Table of density of states near the Fermi level, work function, surface energy and mean nearest-neighbour distance for films that contain copper

For 7 films that contain copper, I calculated the density of states near the Fermi level, work function, surface energy and mean nearest-neighbour distance with AM05 as implemented in SIESTA. The results are collected in the following table.

| crystal | crystal structure | film | DOS within 0.2 eV of the Fermi level (states/eV per atom) | work function (eV) | surface energy (J/m²) | mean nearest-neighbour distance (Å) |
|---|---|---|---|---|---|---|
| Cu3Pt(111) | Cu3Au type | 10.6 Å | 0.4 | 5.00 | 1.984 | 2.56 |
| NiCu3(111) | Cu3Au type | 8.2 Å | 0.5 | 4.81 | 2.179 | 2.46 |
| InCu2Sb(11-20) | P-6m2 | 10.5 Å | 0.4 | 4.35 | 1.015 | 2.58 |
| ZnAl4Cu(100) | I422 | 6.2 Å | 0.3 | 4.14 | 1.301 | 2.51 |
| NiCuSb2(10-10) | P-3m1 | 14.0 Å | 0.4 | 4.33 | 0.937 | 2.53 |
| InCoCuAu(110) | F-43m | 4.3 Å | 1.2 | 4.29 | 1.415 | 2.59 |
| NiCu2Sn(010) | P2_1/m | 4.3 Å | 0.6 | 4.45 | 1.432 | 2.51 |

Cu3Pt(111) has the largest work function in the table, at 5.00 eV, while the smallest work function, 4.14 eV, belongs to ZnAl4Cu(100). Crystals with a higher surface energy tend to have a larger work function as well, although the trend is not without exceptions.

The tendency does not hold for ZnAl4Cu(100) and NiCuSb2(10-10). The surface energy of ZnAl4Cu(100) is higher (1.301 J/m², against 0.937 J/m² for NiCuSb2(10-10)). Its work function is smaller (4.14 eV, against 4.33 eV). The comparison of InCoCuAu(110) with InCu2Sb(11-20) gives another exception. The surface energy of InCoCuAu(110), 1.415 J/m², is higher than the 1.015 J/m² of InCu2Sb(11-20), whereas the work function of InCoCuAu(110), 4.29 eV, is smaller than the 4.35 eV of InCu2Sb(11-20).